Computed values for crystals of space group Pm-3m that contain nitrogen: lattice parameter a and elastic constant C44

The table covers 10 crystals of space group Pm-3m that contain nitrogen. Its columns give the lattice parameter a and elastic constant C44, as calculated with PET-OMat-S in UPET.

```json
[
  {"crystal": "Zr4C3N", "a (Å)": 4.6808, "C44 (GPa)": 151.14},
  {"crystal": "Hf3InN4", "a (Å)": 4.5890, "C44 (GPa)": 92.56},
  {"crystal": "Zr3TiN4", "a (Å)": 4.5288, "C44 (GPa)": 103.05},
  {"crystal": "Ti3InN4", "a (Å)": 4.3811, "C44 (GPa)": 115.06},
  {"crystal": "TlMo3N", "a (Å)": 4.1941, "C44 (GPa)": 86.11},
  {"crystal": "HgIr3N", "a (Å)": 4.1666, "C44 (GPa)": 41.53},
  {"crystal": "MnIr3N", "a (Å)": 4.0858, "C44 (GPa)": 66.82},
  {"crystal": "Co3PbN", "a (Å)": 3.9352, "C44 (GPa)": 67.80},
  {"crystal": "Mn3GaN", "a (Å)": 3.7779, "C44 (GPa)": 62.07},
  {"crystal": "Co4N", "a (Å)": 3.7190, "C44 (GPa)": 82.40}
]
```

The lattice parameter a and the elastic constant C44 tend to rise together. A larger lattice parameter a usually goes with a higher elastic constant C44. HgIr3N and Co4N are an exception. HgIr3N has the larger lattice parameter a (4.1666 Å against 3.7190 Å). Yet its elastic constant C44 is lower, at 41.53 GPa against 82.40 GPa.